**Calculated maximum atomic spin moment, volume per atom and density of crystals of space group P3m1**

Calculations with rev-vdW-DF2 in VASP give the maximum atomic spin moment, volume per atom and density of 8 crystals of space group P3m1, collected in the table. Unlike the other columns, the mean atomic mass comes directly from the formula, not from the calculations.

| crystal | max. spin moment of an atom (μB) | mean atomic mass (u) | volume per atom (Å³) | density (g/cm³) |
|---|---|---|---|---|
| V3WTe2Se6 | 0.88 | 88.81 | 21.440 | 6.878 |
| VWSe2S2 | 0.72 | 76.14 | 18.688 | 6.766 |
| HfVSe3S | 1.16 | 83.07 | 21.657 | 6.369 |
| MgTiGe2Te5 | 0.24 | 95.05 | 27.593 | 5.720 |
| MnSnN2 | 2.22 | 50.42 | 14.717 | 5.688 |
| CuGe2SnO5 | 0.13 | 45.28 | 14.755 | 5.096 |
| Mn2PBr | 3.48 | 55.19 | 21.448 | 4.273 |
| TiSi5SnC5 | 0.15 | 30.59 | 12.393 | 4.099 |

Among these crystals, the density of V3WTe2Se6 is highest, at 6.878 g/cm³. That of TiSi5SnC5 is lowest, at 4.099 g/cm³. Crystals with a higher mean atomic mass tend to have a higher density as well. The trend does not hold for MgTiGe2Te5 and VWSe2S2. Although the mean atomic mass of MgTiGe2Te5 is higher (95.05 u versus 76.14 u), its density, 5.720 g/cm³, is lower than that of VWSe2S2, 6.766 g/cm³. Heavier atoms would raise the density of MgTiGe2Te5, but they occupy 27.593 Å³ each, compared with 18.688 Å³ in VWSe2S2. The larger volume per atom makes MgTiGe2Te5 the less dense of the two. A mean density of 6.671 g/cm³ is found for the 3 crystals that contain selenium, against 4.975 g/cm³ for all others.